The table below lists the densities of 11 crystals of space group Cmmm that contain tellurium, calculated with PBE in VASP 6.6.1. The column for the mean atomic mass is derived from the formula of each crystal rather than from the calculations.

| crystal | mean atomic mass (u) | density (g/cm³) |
|---|---|---|
| BeTeS4 | 44 | 3.7 |
| ZnBe4Te | 38 | 3.8 |
| Sc2GeTe5 | 100 | 5.0 |
| ZnBe2Te2Se | 70 | 5.1 |
| GaSbTe4 | 117 | 5.7 |
| Sb2TeO4 | 62 | 5.9 |
| Sn2TeO3 | 69 | 6.4 |
| TiMoTe3 | 105 | 6.4 |
| BeCd3Te4 | 107 | 6.7 |
| Nb2SnTe3 | 115 | 7.4 |
| PtMoTe3 | 135 | 8.0 |

Among these crystals, the density is highest for PtMoTe3 (8.0 g/cm³) and lowest for BeTeS4 (3.7 g/cm³). As a general tendency, rather than a rule, the crystals with a higher density are also those with a higher mean atomic mass. Compared with Sc2GeTe5, Sb2TeO4 has the higher density (5.9 g/cm³ against 5.0 g/cm³) and nevertheless the lower mean atomic mass (62 u against 100 u), contrary to the tendency. Despite having heavier atoms, Sc2GeTe5 is less dense than Sb2TeO4. Density being the ratio of mean atomic mass to volume per atom, the explanation lies in the volumes: each atom of Sc2GeTe5 takes up 33.26 Å³, while each atom of Sb2TeO4 takes up 17.42 Å³. Separating the 4 crystals that contain beryllium from the remainder gives mean values of the density of 4.8 g/cm³ and 6.4 g/cm³, respectively.